The table lists minimum optical phonon frequency and formation energy for 19 crystals of space group I4/mmm that contain nickel, calculated with MACE-MPA-0 in MACE.

```
crystal     min. optical phonon at Γ (cm⁻¹)  formation energy (eV/atom)
Ba2NiI2Cl4                            -27.4                      -1.734
La2NiS4                                23.2                      -1.545
NbNi2Si2                              104.4                      -0.582
Co2NiSi6                              137.8                      -0.460
Co2Ni3Si10                             88.0                      -0.429
TaNi2                                 141.1                      -0.331
NiPdSn                                 67.4                      -0.299
Fe2NiPt                               142.5                      -0.160
NiAuSn                                 55.9                      -0.115
NiCu2Pt                               130.5                      -0.070
Fe2Ni3Pt2                              57.6                      -0.063
MnCo5Ni2                               98.4                       0.004
Co3Ni                                 177.4                       0.006
Ni3Cu4                                 78.0                       0.010
NiCu3                                 163.6                       0.012
Ni2Pd                                 135.3                       0.026
Ni5Pd3                                 71.5                       0.051
InNi4Sn2Sb                            -99.5                       0.091
NiRu2                                 148.7                       0.135
```

Across these crystals, the formation energy says little about the minimum optical phonon frequency. The table reports imaginary frequencies as negative numbers. Where they occur, the structure is not stable in this form.